## Density of states near the Fermi level and work function across films that contain titanium

The table below lists the density of states near the Fermi level and work function of 12 films that contain titanium, all calculated with r2SCAN+rVV10 in VASP 6.6.1. The geometries used here come from an earlier relaxation with PBEsol.

| crystal | crystal structure | film | DOS within 0.2 eV of the Fermi level (states/eV per atom) | work function (eV) |
|---|---|---|---|---|
| TiW(010) | Cmmm | 4.5 Å | 1.587 | 4.830 |
| TiNbMo2(010) | Imm2 | 6.6 Å | 1.230 | 4.675 |
| TiNi(010) | P2_1/m | 8.0 Å | 0.983 | 4.414 |
| HfTiN(010) | Cmmm | 11.2 Å | 0.762 | 3.679 |
| TiGe2(001) | Fddd | 10.9 Å | 0.664 | 4.166 |
| TiAlCoCu(110) | P4mm | 5.9 Å | 0.552 | 4.376 |
| TiAlRu2(110) | – | 9 Å, Al at the surface | 0.499 | 4.707 |
| HfTi4N5(001) | Immm | 7.6 Å | 0.494 | 2.997 |
| ZrTiN2(001) | Pmmn | 12.4 Å | 0.493 | 3.104 |
| ZrTiSi2(100) | – | 7 Å, Zr at the surface | 0.470 | 3.589 |
| ZrHf2Ti2N5(010) | Imm2 | 6.6 Å | 0.392 | 2.258 |
| TiTaO4(010) | Cmmm | 6.7 Å | 0.212 | 3.897 |

- There is a general tendency in the table for a higher density of states near the Fermi level to go with a larger work function, although it does not hold for every pair.
- It does not hold for HfTi4N5(001) against TiTaO4(010): density of states near the Fermi level 0.494 states/eV per atom against 0.212 states/eV per atom, but work function 2.997 eV against 3.897 eV, so the work function of HfTi4N5(001) is smaller.
- Of the crystals listed, 4 contain nitrogen. Their mean work function is 3.010 eV, whilst the others come to 4.332 eV.
- Density of states near the Fermi level hardly separates TiAlRu2(110) from HfTi4N5(001) (0.499 states/eV per atom and 0.494 states/eV per atom), whereas work function does so clearly (4.707 eV and 2.997 eV).
- The work function is largest for TiW(010) (4.830 eV) and smallest for ZrHf2Ti2N5(010) (2.258 eV).